## Results for point defects in crystals that contain tellurium: distance to the site's neighbours and substitution energy

We calculate the distance to the site's neighbours and substitution energy of 13 point defects in crystals that contain tellurium with SevenNet-l3i5+D3(BJ), using SevenNet, and collect the values in the table below.

| crystal | crystal structure | defect | mean distance to neighbours (Å) | substitution energy (eV) |
|---|---|---|---|---|
| Sb2Te3 | R-3m | Li-doped, cell of 35 atoms | 2.959 | -1.10 |
| CrSiTe3 | R-3 | Bi-doped, cell of 30 atoms | 2.957 | 0.40 |
| BiSb3Te3Se3 | R3m | As-doped, cell of 30 atoms | 2.933 | 0.70 |
| Ga3InTeSe3 | P3m1 | I-doped, cell of 32 atoms | 2.846 | 0.20 |
| Hf2TeSeS2 | Pm | In-doped, cell of 24 atoms | 2.787 | 2.88 |
| W4Te3Se5 | P3m1 | I-doped, cell of 36 atoms | 2.724 | 0.13 |
| ZnCd2Te3 | P3m1 | Ga-doped, cell of 24 atoms | 2.718 | 0.29 |
| W3MoTe2Se6 | Pmm2 | Sb-doped, cell of 24 atoms | 2.712 | 0.61 |
| Cd3Hg3Te4Se2 | P3m1 | Ag-doped, cell of 36 atoms | 2.703 | 1.02 |
| Ga2TeS2 | I4_1md | Sn-doped, cell of 30 atoms | 2.598 | 0.85 |
| W2Mo2Te3S5 | P3m1 | As-doped, cell of 36 atoms | 2.576 | -0.24 |
| Mo2TeS3 | P3m1 | Se-doped, cell of 24 atoms | 2.540 | -0.99 |
| WMoTe2S2 | P3m1 | P-doped, cell of 24 atoms | 2.417 | -0.41 |

In this table, the distance to the site's neighbours and the substitution energy show no clear relation. The 4 crystals that contain molybdenum have a mean distance to the site's neighbours of 2.561 Å, the others a mean of 2.803 Å.

All defects carry no charge. Their energies assume that atoms are exchanged with the pure elements.